For this table I ran SIESTA with PBEsol on 9 crystals that contain sodium and took their net spin moment per atom, density of states near the Fermi level and degree of spin polarisation near the Fermi level from the output. Unlike the other columns, the mean atomic mass needs no calculation. The formula determines it.

```
crystal             mean atomic mass (u)  net moment per atom (μB)  DOS within 0.2 eV of the Fermi level (states/eV per atom)  degree of spin polarisation (%)
Na2LiMnF6 (Fm-3m)                     22                     0.400                                                      0.421                              100
KNaVF6 (F-43m)                        25                     0.111                                                      0.820                              100
NaFeF3 (Cmcm)                         27                     0.800                                                      0.700                              100
NaCoF3 (Cmcm)                         28                     0.600                                                      0.988                              100
NaCoO2 (Pmmn)                         28                     0.167                                                      0.784                               69
NaVS2 (R-3m)                          35                     0.500                                                      1.049                              100
NaVSeO (Pmm2)                         42                     0.500                                                      0.385                              100
Na2CdFeAs2 (P-4m2)                    61                     0.596                                                      0.722                               66
NaNiTe2 (C2/c)                        84                     0.121                                                      0.712                               27
```

I can't find any clear relation between density of states near the Fermi level and net spin moment per atom in this table. The net spin moment per atom of Na2CdFeAs2 is 0.596 μB and that of NaNiTe2 is 0.121 μB, even though their densities of states near the Fermi level are nearly equal (0.722 states/eV per atom and 0.712 states/eV per atom).